### Table of density of states near the Fermi level and work function for sheets that contain tellurium

For 8 sheets that contain tellurium, the table gives the density of states near the Fermi level and work function as calculated in the unnamed code at the r2SCAN+rVV10 level.

```
crystal	form	DOS within 0.2 eV of the Fermi level (states/eV per atom)	work function (eV)
Si2Te	single layer	0.07	4.155
Zr2TiTe6	2 layers	0.28	5.027
ZrTiSnTe6	single layer	0.32	5.248
Ge2Te3	4 layers	0.35	5.089
ReWTeS3	2 layers	0.42	3.995
CrTe2	3 layers	0.45	5.555
MnGeTe3	single layer	0.50	5.110
Ti2Te2C	2 layers	0.77	4.642
```

Of all entries, Ti2Te2C has the highest density of states near the Fermi level (0.77 states/eV per atom) and Si2Te the lowest density of states near the Fermi level (0.07 states/eV per atom). Sorting the rows by work function leaves the density of states near the Fermi level without any recognisable pattern.